This covers 12 films with (100) faces. The minimum direct gap, ionisation energy and electron affinity in the table were all obtained from PBEsol calculations in SIESTA 5.4.2. Before these calculations, the structures had been relaxed with PBE, which is another method.

```json
[
  {"crystal": "CdPb2As2(100)", "crystal structure": "Cmc2_1", "film": "6.7 Å", "minimum direct gap (eV)": 0.267, "ionisation energy (eV)": 3.98, "electron affinity (eV)": 3.8},
  {"crystal": "La4Se3N2(100)", "crystal structure": "Pnnm", "film": "14.4 Å", "minimum direct gap (eV)": 0.696, "ionisation energy (eV)": 3.08, "electron affinity (eV)": 2.4},
  {"crystal": "SrSnO3(100)", "crystal structure": "Pnma", "film": "11.6 Å", "minimum direct gap (eV)": 1.141, "ionisation energy (eV)": 5.86, "electron affinity (eV)": 4.7},
  {"crystal": "Al2GaIn2Sb5(100)", "crystal structure": "Imm2", "film": "4.5 Å", "minimum direct gap (eV)": 1.326, "ionisation energy (eV)": 4.90, "electron affinity (eV)": 3.6},
  {"crystal": "Ge4Se5S3(100)", "crystal structure": "C2", "film": "15.3 Å", "minimum direct gap (eV)": 1.355, "ionisation energy (eV)": 5.67, "electron affinity (eV)": 4.3},
  {"crystal": "LiAgF2(100)", "crystal structure": "Pmn2_1", "film": "4.7 Å", "minimum direct gap (eV)": 2.146, "ionisation energy (eV)": 5.81, "electron affinity (eV)": 4.1},
  {"crystal": "AlGaWO6(100)", "crystal structure": "P-42_1m", "film": "4.6 Å", "minimum direct gap (eV)": 2.374, "ionisation energy (eV)": 7.58, "electron affinity (eV)": 5.2},
  {"crystal": "TaNbO5(100)", "crystal structure": "Pmn2_1", "film": "3.9 Å", "minimum direct gap (eV)": 2.691, "ionisation energy (eV)": 6.59, "electron affinity (eV)": 4.0},
  {"crystal": "MgNb2O6(100)", "crystal structure": "P-42_1m", "film": "7.1 Å", "minimum direct gap (eV)": 2.797, "ionisation energy (eV)": 7.56, "electron affinity (eV)": 4.8},
  {"crystal": "AlGaO3(100)", "crystal structure": "C2/m", "film": "17.7 Å", "minimum direct gap (eV)": 2.858, "ionisation energy (eV)": 6.92, "electron affinity (eV)": 4.1},
  {"crystal": "SiGeO4(100)", "crystal structure": "P-42_1m", "film": "4.4 Å", "minimum direct gap (eV)": 3.602, "ionisation energy (eV)": 7.76, "electron affinity (eV)": 4.2},
  {"crystal": "ZrHfO4(100)", "crystal structure": "Pmmn", "film": "3.6 Å", "minimum direct gap (eV)": 3.704, "ionisation energy (eV)": 6.12, "electron affinity (eV)": 2.5}
]
```

As a rule, a higher ionisation energy goes along with a larger minimum direct gap in this table, though it doesn't hold for every pair. It doesn't hold for AlGaWO6(100) and ZrHfO4(100). With 7.58 eV against 6.12 eV, AlGaWO6(100) has the higher ionisation energy of the two, yet its minimum direct gap (2.374 eV) is smaller than that of ZrHfO4(100) (3.704 eV). The same thing happens with SrSnO3(100) and Ge4Se5S3(100). The ionisation energy of SrSnO3(100) is higher than that of Ge4Se5S3(100) (5.86 eV vs. 5.67 eV), yet its minimum direct gap is smaller (1.141 eV vs. 1.355 eV). The mean minimum direct gap is 2.738 eV among the 7 crystals that contain oxygen and 1.158 eV among the remaining ones.